# Results table: ionisation energy, minimum direct gap and electron affinity of films with (11-20) faces

Below are 13 films with (11-20) faces with their ionisation energy, minimum direct gap and electron affinity, as calculated using VASP with HSE06. All geometries come from an earlier relaxation with PBEsol.

| crystal | crystal structure | film | ionisation energy (eV) | minimum direct gap (eV) | electron affinity (eV) |
|---|---|---|---|---|---|
| Al4C3(11-20) | R-3m | 5.0 Å | 5.07 | 1.07 | 4.17 |
| InAs(11-20) | wurtzite | 12.9 Å | 5.34 | 1.37 | 3.97 |
| LiSbTe2(11-20) | R-3m | 8.5 Å | 4.97 | 1.42 | 3.91 |
| ZrSiC2(11-20) | R3m | 6.6 Å | 3.96 | 1.62 | 2.52 |
| In3As2P(11-20) | P3m1 | 8.5 Å | 5.42 | 1.68 | 3.74 |
| Al2GaSb3(11-20) | P3m1 | 8.7 Å | 5.18 | 1.70 | 3.93 |
| LiScTe2(11-20) | R3m | 6.9 Å | 5.72 | 1.99 | 3.76 |
| AlInAsP(11-20) | P3m1 | 6.1 Å | 5.89 | 2.09 | 4.17 |
| GaInSbAs(11-20) | P3m1 | 4.3 Å | 5.60 | 2.16 | 3.45 |
| Pb2SeS(11-20) | P3m1 | 4.2 Å | 5.13 | 2.26 | 3.24 |
| Cd2TeS(11-20) | P3m1 | 4.3 Å | 6.31 | 3.21 | 3.11 |
| Na2YBiS4(11-20) | – | 8 Å, Y at the surface | 5.50 | 3.57 | 2.03 |
| KCaCO3F(11-20) | – | 8 Å, O at the surface | 7.04 | 5.48 | 1.56 |

By and large, ionisation energy increases along with minimum direct gap across these crystals. One exception: Pb2SeS(11-20) has the larger minimum direct gap (2.26 eV against 1.68 eV for In3As2P(11-20)), yet its ionisation energy (5.13 eV) is lower than that of In3As2P(11-20) (5.42 eV). The same break in the pattern appears for Na2YBiS4(11-20) and AlInAsP(11-20). Na2YBiS4(11-20)'s minimum direct gap is larger, at 3.57 eV against 2.09 eV, whereas Na2YBiS4(11-20)'s ionisation energy is lower, at 5.50 eV against 5.89 eV. Ionisation energy ranges from 3.96 eV for ZrSiC2(11-20) up to 7.04 eV for KCaCO3F(11-20).